# Overview of band gap and mean nearest-neighbour distance in single layers

Below are the band gap and mean nearest-neighbour distance of 7 single layers. All values come from LDA calculations run in CP2K.

| crystal | band gap (eV) | mean nearest-neighbour distance (Å) |
|---|---|---|
| ZrMoS4 | 0.000 | 2.428 |
| GaInSe3 | 0.337 | 2.477 |
| ZrVPTe2 | 0.165 | 2.568 |
| GeSn3Se4 | 0.955 | 2.702 |
| Ge2Sb2Se5 | 0.504 | 2.757 |
| Sc2Te2Se | 0.000 | 2.783 |
| Ga2BiSb3Te9 | 0.233 | 2.892 |

The 4 crystals that contain selenium have a mean band gap of 0.449 eV, against 0.133 eV for the others. No consistent trend links the band gap to the mean nearest-neighbour distance across these crystals.